# Computed transverse speed of sound, elastic constant C44, elastic constant C11 and Young's modulus for crystals of four elements

Below are transverse speed of sound, elastic constant C44, elastic constant C11 and Young's modulus for 18 crystals of four elements. All numbers come from our own MACE-MPA-0 calculations in MACE.

```
crystal,structure,transverse speed of sound (km/s),C44 (GPa),C11 (GPa),Young's modulus (GPa)
ZrHfTiSe6,P3m1,2.4,21,213,102.8
MgZrAl2O6,P4/mmm,5.2,113,359,303.5
Ca2Zn2CdO5,R3m,2.1,11,126,52.8
ZrVMoN3,I4mm,3.4,36,440,221.3
In8As4P3N,R3m,2.1,20,98,62.6
TiVCN,P4mm,5.4,137,523,408.3
Mg2Hg2SeS3,R3m,1.8,14,80,44.6
SrVNiAs2,I-4m2,2.2,24,107,71.8
Al2Ga4PN5,P3m1,3.9,59,225,178.6
ScInBi2O6,R-3,2.6,38,201,128.8
LaInRh2Pb,I4mm,1.2,11,85,35.9
Hf8B3NO4,R-3m,2.6,80,280,215.2
ZrTiCrN3,P3m1,4.2,130,390,299.5
YFeNi3Cu,P-6m2,2.9,61,223,169.0
BaSrRu2O6,P4/mmm,3.0,67,226,157.9
Al2Ga2Sb3As,P-4m2,2.4,36,95,68.1
BaSrBiSb5,P4/mmm,1.2,10,55,26.8
Ti3Ni3Si2Ge,P-62m,3.4,113,217,185.0
```

The Young's modulus and the transverse speed of sound tend to rise together here: a higher Young's modulus usually comes with a higher transverse speed of sound. Hf8B3NO4 and BaSrRu2O6 do not fit the tendency. With the higher Young's modulus (215.2 GPa against 157.9 GPa), Hf8B3NO4 still has the lower transverse speed of sound (2.6 km/s against 3.0 km/s). The 4 crystals that contain titanium have a mean Young's modulus of 248.9 GPa. The others average 124.1 GPa. The Young's modulus spans from 26.8 GPa for BaSrBiSb5 to 408.3 GPa for TiVCN.